# Formation energy, volume per atom and density of crystals that contain selenium

Here we compare formation energy, volume per atom and density for 10 crystals that contain selenium. The values come from calculations with PBE+D3(BJ), run in GPAW. The calculations do not give the mean atomic mass. It follows directly from the formula.

```
crystal     structure  mean atomic mass (u)  formation energy (eV/atom)  volume per atom (Å³)  density (g/cm³)
Hf4Te4SeS3       P3m1                116.63                       −1.20                25.504            7.593
Pt5Se7S3           Cm                108.29                       −0.39                19.076            9.427
Te7Se5             P1                107.34                        0.00                28.527            6.248
In2TeSeS          R3m                 93.65                       −0.44                25.492            6.101
ReMo3Se7S        P3m1                 88.24                       −0.57                19.167            7.645
Ti2Te2SeS        P3m1                 76.99                       −0.99                22.282            5.738
Sn2SeS3            Pm                 68.76                       −0.50                23.202            4.921
Al3Ga5Se8        P3m1                 66.33                       −0.60                24.532            4.490
GeSeS            P3m1                 61.22                       −0.25                20.764            4.896
Ga4SeS3         P-6m2                 56.76                       −0.68                22.460            4.196
```

In this table, formation energy and density show no clear relation. Compare the two ends. Te7Se5 shows the highest formation energy, 0.00 eV/atom. Hf4Te4SeS3 shows the lowest formation energy, −1.20 eV/atom.